### Calculated density and volume per atom for crystals that contain sulfur

Using VASP with PBEsol, we calculated the density and volume per atom of 12 crystals that contain sulfur. The table summarises these values.

```
crystal            density (g/cm³)  volume per atom (Å³)
KHSO4 (P2_1/c)               2.271                  14.2
BaSO4 (Cmcm)                 3.885                  16.6
NaLi3S2 (Pn-3m)              1.710                  17.5
Ge2SnS3 (P4/mmm)             4.821                  20.7
KFeS2 (C2/c)                 2.896                  22.8
MgZn2CdSe2S2 (Cm)            4.414                  23.0
CrWS6 (P4/mmm)               3.769                  23.6
SnPb3S4 (P4/mmm)             7.156                  25.2
Bi3Se2S (P-3m1)              8.688                  26.0
Sn6TeSe3S4 (P1)              5.356                  26.7
Au2HgSiTe3S (Cm)             7.826                  27.5
Zn2Cd2Te3S (Pm)              5.591                  28.6
```

For the density, the two extremes are Bi3Se2S, at 8.688 g/cm³, and NaLi3S2, at 1.710 g/cm³. Crystals with a higher density mostly have a larger volume per atom as well, although this is a tendency rather than a strict rule.

Compare Ge2SnS3 with CrWS6. Although the density of Ge2SnS3 (4.821 g/cm³) is higher than that of CrWS6 (3.769 g/cm³), the volume per atom of Ge2SnS3 (20.7 Å³) is smaller than that of CrWS6 (23.6 Å³). To obtain the density in g/cm³, take the mean atomic mass in u, divide it by the volume per atom in Å³, and multiply by 1.6605.